### Calculated surface energy, mean nearest-neighbour distance and work function for films that contain nitrogen

What you see in the table are the surface energy, mean nearest-neighbour distance and work function of 10 films that contain nitrogen, calculated with PBE using Quantum ESPRESSO.

```json
[
  {"crystal": "WN2(11-20)", "crystal structure": "P6_3/mmc", "film": "8.8 Å", "surface energy (J/m²)": 3.300, "mean nearest-neighbour distance (Å)": 1.5953, "work function (eV)": 3.89},
  {"crystal": "NbN(110)", "crystal structure": "I4_1md", "film": "4.1 Å", "surface energy (J/m²)": 2.593, "mean nearest-neighbour distance (Å)": 2.0888, "work function (eV)": 2.87},
  {"crystal": "Zr2TiNbN4(010)", "crystal structure": "C2/m", "film": "7.9 Å", "surface energy (J/m²)": 2.485, "mean nearest-neighbour distance (Å)": 2.0975, "work function (eV)": 3.06},
  {"crystal": "ZrHfN2(11-20)", "crystal structure": "P-6m2", "film": "9.5 Å", "surface energy (J/m²)": 2.446, "mean nearest-neighbour distance (Å)": 2.1862, "work function (eV)": 3.83},
  {"crystal": "HfNb3N4(100)", "crystal structure": "Imm2", "film": "6.0 Å", "surface energy (J/m²)": 2.386, "mean nearest-neighbour distance (Å)": 2.0849, "work function (eV)": 3.84},
  {"crystal": "TaW2N3(10-10)", "crystal structure": "P-62c", "film": "4.3 Å", "surface energy (J/m²)": 2.346, "mean nearest-neighbour distance (Å)": 2.1215, "work function (eV)": 4.03},
  {"crystal": "Zr2CN(10-10)", "crystal structure": "P-3m1", "film": "8.4 Å", "surface energy (J/m²)": 2.323, "mean nearest-neighbour distance (Å)": 2.2571, "work function (eV)": 3.05},
  {"crystal": "ScInN2(010)", "crystal structure": "C2/m", "film": "8.2 Å", "surface energy (J/m²)": 2.021, "mean nearest-neighbour distance (Å)": 2.1861, "work function (eV)": 4.21},
  {"crystal": "ZrHf4C2N3(010)", "crystal structure": "Imm2", "film": "4.6 Å", "surface energy (J/m²)": 1.679, "mean nearest-neighbour distance (Å)": 2.2082, "work function (eV)": 2.74},
  {"crystal": "Sr2N(11-20)", "crystal structure": "R-3m", "film": "3.9 Å", "surface energy (J/m²)": 0.384, "mean nearest-neighbour distance (Å)": 2.3638, "work function (eV)": 1.87}
]
```

The surface energy is highest for WN2(11-20) (3.300 J/m²) and lowest for Sr2N(11-20) (0.384 J/m²). As a rough pattern, crystals with a larger mean nearest-neighbour distance tend to have a lower surface energy, though not every pair follows it. One pair that breaks the pattern is Zr2TiNbN4(010) and HfNb3N4(100). The mean nearest-neighbour distance of Zr2TiNbN4(010) is 2.0975 Å and that of HfNb3N4(100) is 2.0849 Å, yet the surface energy of Zr2TiNbN4(010), 2.485 J/m², is higher than the 2.386 J/m² of HfNb3N4(100).